## Values of lattice parameter a and band gap in crystals with the half-Heusler structure that contain oxygen

The table below lists the lattice parameter a and band gap of 6 crystals with the half-Heusler structure that contain oxygen, all calculated with PBE in SIESTA 5.4.2.

```
crystal  a (Å)  band gap (eV)
NaInO    6.155          0.000
NaLiO    5.237          2.875
NaAgO    5.718          0.000
KNaO     6.112          1.715
LaOF     5.771          4.869
NaCuO    5.367          0.000
```

In this table, the band gap shows no clear dependence on the lattice parameter a.

Calculations with PBE usually give band gaps below the measured values.